**Crystals of space group C2/m: minimum optical phonon frequency and Poisson's ratio**

This table holds calculated minimum optical phonon frequency and Poisson's ratio for 7 crystals of space group C2/m. The method is PBE+D3(BJ), and the program is the unnamed code.

```json
[
  {"crystal": "Zr3Se4S2", "min. optical phonon at Γ (cm⁻¹)": 65, "Poisson's ratio": 0.21},
  {"crystal": "As2Te3", "min. optical phonon at Γ (cm⁻¹)": 47, "Poisson's ratio": 0.21},
  {"crystal": "As2Se3", "min. optical phonon at Γ (cm⁻¹)": 53, "Poisson's ratio": 0.20},
  {"crystal": "LiAsF4", "min. optical phonon at Γ (cm⁻¹)": -239, "Poisson's ratio": 0.26},
  {"crystal": "As2S3", "min. optical phonon at Γ (cm⁻¹)": 62, "Poisson's ratio": 0.19},
  {"crystal": "Sb4Te3S3", "min. optical phonon at Γ (cm⁻¹)": -32, "Poisson's ratio": 0.26},
  {"crystal": "LiAsI4", "min. optical phonon at Γ (cm⁻¹)": 45, "Poisson's ratio": 0.25}
]
```

- The minimum optical phonon frequency ranges from -239 cm⁻¹ for LiAsF4 up to 65 cm⁻¹ for Zr3Se4S2.
- Crystals with a higher Poisson's ratio mostly have a lower minimum optical phonon frequency.
- As2Se3 and Zr3Se4S2 are one counterexample. The Poisson's ratio of Zr3Se4S2 (0.21) is higher than that of As2Se3 (0.20), but the minimum optical phonon frequency of Zr3Se4S2 (65 cm⁻¹) is higher than that of As2Se3 (53 cm⁻¹).
- Swapping one element for the next one down its group lowers the minimum optical phonon frequency each time: As2S3 62 cm⁻¹, As2Se3 53 cm⁻¹, As2Te3 47 cm⁻¹.

The negative entries in the phonon table are not errors. They stand for imaginary frequencies, and an imaginary frequency means the structure is not stable in the form given.